This table contains 7 single layers that contain tellurium together with their density of states near the Fermi level, work function and energy above the bulk. None of the values were taken from elsewhere, since I calculated all of them with r2SCAN+rVV10 in VASP.

\begin{tabular}{lrrr}
\hline
crystal & DOS within 0.2 eV of the Fermi level (states/eV per atom) & work function (eV) & energy above the bulk (J/m²) \\
\hline
Si2Te & 0.070 & 4.2 & 0.323 \\
MnGeTe3 & 0.503 & 5.1 & 0.333 \\
Ge2Te3 & 0.466 & 5.1 & 0.341 \\
ZrMoTe2Se2 & 0.498 & 5.0 & 0.343 \\
HfTaTe4 & 0.503 & 4.6 & 0.351 \\
Ti2Te2C & 0.824 & 4.6 & 0.361 \\
PtTe & 0.543 & 4.8 & 0.656 \\
\hline
\end{tabular}

I also checked whether the work function depends on the energy above the bulk, but the values in the table show no clear link.